Bulk modulus, shear modulus and refractive index: results for crystals that contain selenium

The table below lists bulk modulus, shear modulus and refractive index for 8 crystals that contain selenium, calculated with r2SCAN in the unnamed plane-wave code. Unlike the other columns, mean atomic mass follows from the formula alone.

```
crystal      structure  bulk modulus (GPa)  shear modulus (GPa)  long-wavelength refractive index  mean atomic mass (u)
AlGaHgSe2         C2/m               19.62                   10                             2.522                 91.05
Ag2H6SeSO10         P1               32.12                    7                             1.636                 24.64
MgGa2Te2Se2         C2               34.09                   19                             2.599                 82.41
MgGa2TeSe3          P1               35.74                   20                             2.510                 75.47
MgGa2Se4           I-4               38.00                   21                             2.414                 68.52
BaSe         rock salt               38.70                   23                             2.180                108.15
MgCd2Se2S        I-4m2               53.52                   17                             2.297                 73.19
Be3CdSeS3          R3m               77.84                   42                             2.345                 39.32
```

The table shows a tendency for shear modulus to be higher where bulk modulus is higher. MgCd2Se2S and MgGa2TeSe3 do not fit this pattern. Bulk modulus is higher for MgCd2Se2S (53.52 GPa against 35.74 GPa), while its shear modulus is lower (17 GPa against 20 GPa). Be3CdSeS3 has the highest shear modulus, 42 GPa, and Ag2H6SeSO10 the lowest, 7 GPa.